This table collects calculated work function and density of states near the Fermi level for 11 films with (110) faces that contain oxygen, obtained with PBE in CP2K.

```json
[
  {"crystal": "LiInO(110)", "crystal structure": "–", "film": "9 Å, In at the surface", "work function (eV)": 4.099, "DOS within 0.2 eV of the Fermi level (states/eV per atom)": 0.2},
  {"crystal": "Li2InAgO2(110)", "crystal structure": "–", "film": "9 Å, Ag at the surface", "work function (eV)": 4.312, "DOS within 0.2 eV of the Fermi level (states/eV per atom)": 0.2},
  {"crystal": "Si4SeO7(110)", "crystal structure": "–", "film": "12 Å, Se at the surface", "work function (eV)": 3.362, "DOS within 0.2 eV of the Fermi level (states/eV per atom)": 0.1},
  {"crystal": "NbO(110)", "crystal structure": "–", "film": "8 Å, Nb at the surface", "work function (eV)": 3.413, "DOS within 0.2 eV of the Fermi level (states/eV per atom)": 0.7},
  {"crystal": "NbSbO2(110)", "crystal structure": "–", "film": "8 Å, Sb at the surface", "work function (eV)": 3.567, "DOS within 0.2 eV of the Fermi level (states/eV per atom)": 0.5},
  {"crystal": "NbRuO2(110)", "crystal structure": "–", "film": "8 Å, Ru at the surface", "work function (eV)": 4.927, "DOS within 0.2 eV of the Fermi level (states/eV per atom)": 0.7},
  {"crystal": "MnZn2CdO4(110)", "crystal structure": "–", "film": "9 Å, Mn at the surface", "work function (eV)": 4.198, "DOS within 0.2 eV of the Fermi level (states/eV per atom)": 0.1},
  {"crystal": "WO2(110)", "crystal structure": "P4_2/mnm", "film": "14.0 Å", "work function (eV)": 5.270, "DOS within 0.2 eV of the Fermi level (states/eV per atom)": 0.3},
  {"crystal": "MnO(110)", "crystal structure": "rock salt", "film": "7.9 Å", "work function (eV)": 3.335, "DOS within 0.2 eV of the Fermi level (states/eV per atom)": 0.4},
  {"crystal": "NbWO2(110)", "crystal structure": "–", "film": "8 Å, W at the surface", "work function (eV)": 4.425, "DOS within 0.2 eV of the Fermi level (states/eV per atom)": 0.5},
  {"crystal": "Li2InAuO2(110)", "crystal structure": "–", "film": "9 Å, Au at the surface", "work function (eV)": 4.560, "DOS within 0.2 eV of the Fermi level (states/eV per atom)": 0.2}
]
```

In this table, density of states near the Fermi level and work function show no clear relation.